The change in volume per atom and maximum gap near the Fermi level of point defects in crystals that contain sulfur compared

Here we look at 12 point defects in crystals that contain sulfur. Their change in volume per atom and maximum gap near the Fermi level, given in the table, come from calculations with r2SCAN+D3(BJ) carried out in the unnamed code.

```
crystal    crystal structure                                            defect  change in volume (%)  max. gap near the Fermi level (eV)
CuInS2                 I-42d                         C-doped, cell of 32 atoms                -2.509                                 0.4
NbS3                     P-1                        Ta-doped, cell of 32 atoms                -0.012                                 0.5
WMoSe2S2                  Pm                        Cl-doped, cell of 24 atoms                 0.051                                 0.5
WMoS4                     Cm                         P-doped, cell of 36 atoms                -0.917                                 0.8
SnS2                  P6_3mc                                            25% Se                -1.693                                 0.8
Bi2S2O                  Cmme                         I-doped, cell of 30 atoms                 3.846                                 1.0
MoSeS                    R3m  11.1% Cl, −3% biaxial strain in the (0001) plane                 0.103                                 1.1
SiS2               CdI2 type                        Ge-doped, cell of 27 atoms                 1.039                                 1.5
GaS                     R-3m                                            25% Al                 0.081                                 1.8
ZnAg2SiS4                 Pc                        Cl-doped, cell of 32 atoms                 1.810                                 1.9
ZnGa2S4                P-42m                        Ag-doped, cell of 28 atoms                 1.672                                 2.2
ZnS                 wurtzite                                          5.56% Te                 2.251                                 2.6
```

The change in volume per atom is largest for I-doped Bi2S2O, at 3.846 %, and smallest for C-doped CuInS2, at -2.509 %. As a rule, though not without exceptions, a larger change in volume per atom goes together with a larger maximum gap near the Fermi level in this table. I-doped Bi2S2O and GaS with 25% Al go against this tendency. I-doped Bi2S2O has the larger change in volume per atom (3.846 % against 0.081 %), yet its maximum gap near the Fermi level is smaller: 1.0 eV against 1.8 eV. Once more the tendency fails for Ta-doped NbS3 and SnS2 with 25% Se. Of the two, Ta-doped NbS3 shows the larger change in volume per atom, -0.012 % against -1.693 %, but Ta-doped NbS3's maximum gap near the Fermi level of 0.5 eV is smaller than the value of 0.8 eV obtained for SnS2 with 25% Se. The 3 crystals that contain zinc have a mean change in volume per atom of 1.911 %, while the others average -0.001 %.